**Densities for a set of crystals of space group R-3m**

Below are calculated values of densities for 10 crystals of space group R-3m. The calculations used r2SCAN in VASP. The column of mean atomic mass comes from the formula, not from the calculations.

```
crystal  density (g/cm³)  mean atomic mass (u)
W                  18.61                 183.8
Te                  6.53                 127.6
Sb                  6.42                 121.8
Ag                 10.37                 107.9
HfTaN2             14.57                  96.9
Na2IBr              3.51                  63.2
Na2ICl              3.12                  52.1
Na2IF               3.63                  48.0
P                   3.57                  31.0
KLiF2               2.74                  21.0
```

A higher density usually goes with a higher mean atomic mass here. This is a tendency, not a strict rule. HfTaN2 has a higher density than Te, at 14.57 g/cm³ against 6.53 g/cm³. Yet its mean atomic mass is lower, at 96.9 u against 127.6 u.

The volume per atom of Te is 32.5 Å³. For HfTaN2 it is 11.0 Å³. This is why Te is the less dense of the two despite its heavier atoms. Density is mean atomic mass divided by volume per atom. Along Na2IF 3.63 g/cm³, Na2ICl 3.12 g/cm³, Na2IBr 3.51 g/cm³, only one element changes, each time to the next one down its group. The density goes up at some steps and down at others. Split the table into the 3 crystals that contain sodium and the rest. The mean density is 3.42 g/cm³ for the first group and 8.97 g/cm³ for the second.